### Table of crystals that contain aluminium with computed c-axis product of resistivity and mean free path, c-axis Drude plasma energy and shear modulus

We computed c-axis product of resistivity and mean free path, c-axis Drude plasma energy and shear modulus with PBE in VASP 6.6.1 for 6 crystals that contain aluminium, and the table gives the results.

| crystal | structure | c-axis product of resistivity and mean free path (×10⁻¹⁶ Ω m²) | c-axis Drude plasma energy (eV) | shear modulus (GPa) |
|---|---|---|---|---|
| AlAg | R-3m | 10.843 | 7.15 | 21.2 |
| Be2AlNi3 | P-3m1 | 6.504 | 6.68 | 49.0 |
| Al3NiCu2 | P-3m1 | 12.902 | 6.32 | 51.1 |
| AlNi | R-3m | 8.860 | 5.60 | 60.9 |
| Al2RhIr | P4/mmm | 20.708 | 4.53 | 95.9 |
| AlCo2Cu | P4/mmm | 10.808 | 3.75 | 76.9 |

There is a clear tendency in the table for a higher shear modulus to come with a lower c-axis Drude plasma energy. Look at Al2RhIr and AlCo2Cu to see that the rule is not strict: Al2RhIr has a higher shear modulus (95.9 GPa against 76.9 GPa), but a higher c-axis Drude plasma energy (4.53 eV against 3.75 eV). For the shear modulus, the extremes are Al2RhIr (95.9 GPa) and AlAg (21.2 GPa).